Interlayer binding energy and mean nearest-neighbour distance of sheets that contain tellurium

The table below lists the interlayer binding energy and mean nearest-neighbour distance of 7 sheets that contain tellurium, calculated with LDA in Quantum ESPRESSO.

```json
[
  {"crystal": "NbTeSe", "form": "turned 180°, Se over a hollow", "binding energy of the two layers (J/m²)": 0.363, "mean nearest-neighbour distance (Å)": 2.6362},
  {"crystal": "PtTeSe", "form": "turned 180°, Te over Te", "binding energy of the two layers (J/m²)": 0.343, "mean nearest-neighbour distance (Å)": 2.5706},
  {"crystal": "MoTe2", "form": "turned 180°, Te over Mo", "binding energy of the two layers (J/m²)": 0.254, "mean nearest-neighbour distance (Å)": 2.6995},
  {"crystal": "MoTeSe", "form": "turned 180°, Se over Mo", "binding energy of the two layers (J/m²)": 0.248, "mean nearest-neighbour distance (Å)": 2.5749},
  {"crystal": "WTeS", "form": "turned 180°, S over W", "binding energy of the two layers (J/m²)": 0.242, "mean nearest-neighbour distance (Å)": 2.5046},
  {"crystal": "Ga2TeSe", "form": "turned 180°, Te over a hollow", "binding energy of the two layers (J/m²)": 0.163, "mean nearest-neighbour distance (Å)": 2.4744},
  {"crystal": "MoTeS", "form": "turned 180°, Te over S", "binding energy of the two layers (J/m²)": 0.106, "mean nearest-neighbour distance (Å)": 2.4966}
]
```

- The interlayer binding energy and the mean nearest-neighbour distance tend to rise together: where the interlayer binding energy is higher, the mean nearest-neighbour distance is usually larger too.
- An exception: NbTeSe has a higher interlayer binding energy than MoTe2 (0.363 J/m² and 0.254 J/m²), but the mean nearest-neighbour distance of NbTeSe, 2.6362 Å, is smaller than that of MoTe2, 2.6995 Å.
- Of the crystals in the table, 4 contain selenium. Their mean interlayer binding energy is 0.279 J/m², against 0.201 J/m² for the others.
- Reading down the interlayer binding energy column, the highest value is that of NbTeSe, 0.363 J/m², and the lowest value is that of MoTeS, 0.106 J/m².